Below are the mean nearest-neighbour distance, formation energy and density for 13 crystals that contain indium, calculated with MACE-MPA-0+D3(BJ) as implemented in MACE 0.3.16. The mean atomic mass does not depend on the calculations at all, as it is fixed by the formula.

| crystal | structure | mean nearest-neighbour distance (Å) | formation energy (eV/atom) | density (g/cm³) | mean atomic mass (u) |
|---|---|---|---|---|---|
| AlGaIn2N4 | P3m1 | 1.97 | -0.48 | 6.0 | 47.80 |
| GaIn3S4 | P3m1 | 2.49 | -0.63 | 4.4 | 67.80 |
| GaInN2 | P3m1 | 2.01 | -0.27 | 6.5 | 53.14 |
| Sc4AlInN6 | C2/m | 2.18 | -1.57 | 5.1 | 33.81 |
| YInN2 | P-4m2 | 2.22 | -0.75 | 5.6 | 57.94 |
| In3Sb3Te2SeS6 | Cm | 2.68 | -0.42 | 5.4 | 82.42 |
| ScInO3 | R3c | 2.08 | -2.76 | 5.6 | 41.55 |
| YSc2In3N6 | C2/m | 2.27 | -0.92 | 6.7 | 50.61 |
| GaInSeS | P-6m2 | 2.51 | -0.56 | 4.7 | 73.89 |
| AlIn3Sb4 | P3m1 | 2.76 | -0.04 | 5.4 | 107.31 |
| In2Si2O7 | C2/m | 1.73 | -2.48 | 4.9 | 36.16 |
| YScInN3 | P3m1 | 2.32 | -1.25 | 6.3 | 48.45 |
| GaInO2 | R3m | 2.04 | -1.32 | 5.6 | 54.14 |

- There is a general tendency for the mean atomic mass to be higher where the formation energy is higher, with some exceptions.
- This does not hold for AlGaIn2N4 and GaInO2: the formation energy of AlGaIn2N4 is higher (-0.48 eV/atom compared with -1.32 eV/atom), but its mean atomic mass is lower, 47.80 u against 54.14 u.
- The same happens with GaInN2 and GaIn3S4, where GaInN2 has a higher formation energy of -0.27 eV/atom against -0.63 eV/atom for GaIn3S4 and still ends up with a lower mean atomic mass, 53.14 u as opposed to 67.80 u.
- The 3 crystals that contain oxygen have a mean formation energy of -2.19 eV/atom, against -0.69 eV/atom for the rest.